Here are 14 crystals that contain aluminium, each with its mean nearest-neighbour distance and effective electron mass as calculated by PBEsol. The calculations were run in VASP 6.6.1.

| crystal | mean nearest-neighbour distance (Å) | electron mass (mₑ) |
|---|---|---|
| Al3Ga4N7 (R3m) | 1.913 | 0.219 |
| AlIn5P6 (P-4m2) | 2.503 | 0.078 |
| YSc2Al3N6 (C2) | 2.076 | 0.341 |
| Al2O3 (Pbcn) | 1.865 | 0.362 |
| AlInO3 (R3) | 1.956 | 0.277 |
| Al2BAsN4 (Cm) | 1.763 | 1.052 |
| TaAl2BiO8 (P2) | 1.910 | 0.556 |
| LuScAl2O6 (Imm2) | 1.931 | 1.403 |
| AlB2BiO6 (C2) | 1.481 | 0.854 |
| SrAlInO4 (R3m) | 2.024 | 0.299 |
| AlCuSe2 (R-3m) | 2.318 | 0.344 |
| Al2SbP (R3m) | 2.450 | 0.156 |
| Al4SiO8 (C2/m) | 1.770 | 0.394 |
| LiAlO2 (P4_12_12) | 1.807 | 0.474 |

- The mean nearest-neighbour distance ranges from 1.481 Å for AlB2BiO6 up to 2.503 Å for AlIn5P6.
- There is a general tendency in the table for a larger effective electron mass to go along with a smaller mean nearest-neighbour distance.
- One exception is LuScAl2O6. Its effective electron mass of 1.403 mₑ is larger than the 0.394 mₑ of Al4SiO8, but its mean nearest-neighbour distance, at 1.931 Å, is larger than that of Al4SiO8, at 1.770 Å.